Static permittivity, transverse speed of sound and longitudinal speed of sound for crystals that contain potassium: calculated values

The following table holds calculated values of the static permittivity, transverse speed of sound and longitudinal speed of sound for 13 crystals that contain potassium. The calculations were done with PBEsol in VASP.

| crystal | structure | static relative permittivity | transverse speed of sound (km/s) | longitudinal speed of sound (km/s) |
|---|---|---|---|---|
| KF | rock salt | 6.0 | 2.662 | 4.75 |
| KNaSb2O6 | R3 | 8.0 | 2.655 | 4.71 |
| K3CdH5 | I4/mcm | 9.0 | 2.258 | 3.74 |
| K2Li2TeS | Imma | 10.7 | 2.236 | 3.83 |
| K3NaTe2O6 | P-3 | 8.8 | 2.117 | 3.65 |
| K2SiF6 | Fm-3m | 5.7 | 1.982 | 3.66 |
| K2Se | antifluorite | 6.1 | 1.927 | 3.52 |
| Rb2KNaS6 | Cm | 9.7 | 1.869 | 3.44 |
| K2PdO2 | Immm | 8.3 | 1.850 | 4.24 |
| CsKMgSe2 | P-4m2 | 8.7 | 1.579 | 3.25 |
| RbKPtCl6 | F-43m | 7.7 | 1.480 | 2.63 |
| KI | CsCl type | 9.3 | 1.412 | 2.59 |
| KTlI2 | P-3m1 | 9.8 | 1.075 | 2.13 |

Where the transverse speed of sound is higher, the longitudinal speed of sound is mostly higher too. Against this tendency, K3NaTe2O6 has a higher transverse speed of sound than K2PdO2 (2.117 km/s against 1.850 km/s) and still a lower longitudinal speed of sound (3.65 km/s against 4.24 km/s).

The longitudinal speed of sound is highest for KF (4.75 km/s) and lowest for KTlI2 (2.13 km/s). The mean longitudinal speed of sound is 4.20 km/s among the 3 crystals that contain oxygen and 3.35 km/s among the others.